We now look at 14 boron vacancies. Their defect formation energy and maximum gap near the Fermi level, as given below, come from PBEsol calculations carried out in GPAW.

```
crystal,crystal structure,defect,defect formation energy (eV),max. gap near the Fermi level (eV)
BP,zinc blende,"B vacancy, cell of 53 atoms",2.7,0.457
BN,Cmc2_1,"B vacancy, −3% biaxial strain in the (10-10) plane, cell of 31 atoms",5.6,4.292
MgTiB2O6,R-3,"B vacancy, cell of 39 atoms",10.5,2.539
BC2N,Pmm2,"B vacancy, cell of 31 atoms",5.7,0.742
B3PN2,Cm,"B vacancy (site 1 of 6), cell of 35 atoms",-0.6,0.211
Mg3B2O6,Pnnm,"B vacancy, cell of 43 atoms",10.6,3.886
CsBC7,Amm2,"B vacancy, cell of 35 atoms",6.8,0.517
B6P,R-3m,"B vacancy (next to 6 B), cell of 27 atoms",4.6,0.721
BPO4,I-4,"B vacancy, cell of 29 atoms",11.7,5.986
AlBN2,P-4m2,"B vacancy, cell of 63 atoms",7.0,2.779
Al2B3N5,C2,"B vacancy (site 2 of 2), cell of 29 atoms",7.6,2.258
Mg2VBO6,R3,"B vacancy, cell of 39 atoms",10.1,1.950
AlInB4N6,Cm,"B vacancy (site 4 of 4), cell of 35 atoms",6.9,2.600
BAsO4,I-4,"B vacancy, cell of 29 atoms",11.3,2.840
```

There is a general tendency for the defect formation energy to be higher in crystals whose maximum gap near the Fermi level is larger. An exception appears with the B vacancy in BN and the B vacancy in Mg2VBO6. The defect formation energy of the B vacancy in BN is lower (5.6 eV, against 10.1 eV for the B vacancy in Mg2VBO6), even though the B vacancy in BN has the larger maximum gap near the Fermi level (4.292 eV, against 1.950 eV). Averaged over the 5 crystals that contain oxygen, the maximum gap near the Fermi level is 3.440 eV, compared with 1.620 eV for the remaining crystals. The B vacancy in BPO4 has the largest maximum gap near the Fermi level of the table, 5.986 eV. At the other end is the B vacancy in B3PN2, with 0.211 eV.